The maximum instantaneous d-shell moment and maximum lasting d-shell moment of crystals that contain niobium as calculated

Using w2dynamics with PBEsol+DMFT, the maximum instantaneous d-shell moment and maximum lasting d-shell moment were calculated for 12 crystals that contain niobium, and the table below presents them side by side. Before these calculations, the crystal structures had been relaxed with a different method, namely r2SCAN. DMFT describes the paramagnet at 600 K. Mean atomic mass is included for comparison, but it comes from the formula and not from the calculations.

| crystal | structure | max. instantaneous moment of a d shell (μB) | mean atomic mass (u) | max. lasting moment of a d shell (μB) |
|---|---|---|---|---|
| Ba2NbFeO6 | Fm-3m | 4.73 | 51.94 | 4.70 |
| NbCo2Ir | Heusler | 1.75 | 100.75 | 1.01 |
| Nb6CoRh | Pm-3 | 1.74 | 89.91 | 0.33 |
| Nb6AlSb | Pm-3 | 1.74 | 88.27 | 0.17 |
| TaNbVN3 | P-6 | 1.70 | 61.14 | 0.13 |
| HfTa2NbN4 | Pmm2 | 1.58 | 86.17 | 0.13 |
| Ta2Nb2CN | P3m1 | 1.69 | 95.62 | 0.09 |
| Nb2W2CN3 | P3m1 | 1.65 | 75.94 | 0.08 |
| TaNbB2 | P4/mmm | 1.64 | 73.87 | 0.04 |
| YNbN2 | P6_3/mmc | 1.58 | 52.46 | 0.03 |
| LiNbSe3 | R3c | 1.67 | 67.35 | 0.00 |
| TaNb3B4 | Pm-3m | 1.64 | 62.86 | 0.00 |

A general trend links the two properties, in that a larger maximum lasting d-shell moment usually comes with a larger maximum instantaneous d-shell moment. Compare HfTa2NbN4 with LiNbSe3: HfTa2NbN4 has the larger maximum lasting d-shell moment, 0.13 μB against 0.00 μB, while its maximum instantaneous d-shell moment of 1.58 μB is smaller than the 1.67 μB of LiNbSe3.